The entries in the table are the mean nearest-neighbour distance and density of 7 crystals that contain nickel, computed with r2SCAN in GPAW. The mean atomic mass in the table is not a result of the calculations but follows directly from the chemical formula.

```
crystal             mean nearest-neighbour distance (Å)  density (g/cm³)  mean atomic mass (u)
NiPtGe (Pmn2_1)                                   2.366           12.783                   109
ZrNiCu (P-62m)                                    2.527            7.985                    71
ScNi2Sn (Heusler)                                 2.690            7.789                    70
Y3Al3Ni2Pd (P-6)                                  2.696            5.657                    63
Fe4Co5Ni (P4/mmm)                                 2.439            8.447                    58
Co2Ni2SiGe (P-6m2)                                2.320            8.471                    56
Al4CoNiRu2 (Cmmm)                                 2.521            7.080                    53
```

Of the crystals listed, Y3Al3Ni2Pd has the largest mean nearest-neighbour distance, 2.696 Å, and Co2Ni2SiGe the smallest, 2.320 Å. The density and the mean nearest-neighbour distance run roughly against each other: a higher density usually comes with a smaller mean nearest-neighbour distance. The trend does not hold for NiPtGe and Co2Ni2SiGe. With 12.783 g/cm³, NiPtGe has the higher density (against 8.471 g/cm³ for Co2Ni2SiGe), but its mean nearest-neighbour distance is larger: 2.366 Å against 2.320 Å.

A calculation of this kind does not establish that a crystal can be made, and some of the crystals considered here exist only on paper.